This table gives 13 crystals that contain tantalum with their volume per atom and density, calculated in SevenNet with SevenNet-l3i5. The mean atomic mass column comes from the formula, not from the calculations.

```
crystal      structure  mean atomic mass (u)  volume per atom (Å³)  density (g/cm³)
ZrTa2Si9C12       P31m                 35.42                 11.58              5.1
TaVO5             C2/m                 44.56                 13.13              5.6
TaAlO4            Cmmm                 45.32                 10.58              7.1
YScTa2O8            P2                 51.98                 12.59              6.9
Li2Ta3MnO8         R3m                 52.83                 11.88              7.4
TiTaNbC3          Imm2                 59.63                 10.97              9.0
Lu2TaNbO8           P2                 62.65                 12.13              8.6
Ta5V2SiC6          R3m                 79.06                 11.39             11.5
TaNb2Co7Mo3        R3m                 82.09                 13.20             10.3
TiTa2W2C5       I4/mmm                 83.75                 10.75             12.9
Ta2Nb4C3         P-3m1                 85.51                 14.26             10.0
TaCuAg2Te4       P-42m                121.33                 32.51              6.2
Ta6AlSi           Pm-3                142.60                 17.16             13.8
```

Density spans from 5.1 g/cm³ for ZrTa2Si9C12 to 13.8 g/cm³ for Ta6AlSi. A higher density generally goes with a higher mean atomic mass here, though not in every case.

Compare TiTaNbC3 and TaCuAg2Te4. TiTaNbC3 has a higher density (9.0 g/cm³ vs 6.2 g/cm³), but its mean atomic mass is lower: 59.63 u vs 121.33 u. Although its atoms are heavier, TaCuAg2Te4 is less dense than TiTaNbC3. The reason is its larger volume per atom, 32.51 Å³ against 10.97 Å³. For the 5 crystals that contain oxygen, mean density is 7.1 g/cm³. For all others it is 9.8 g/cm³.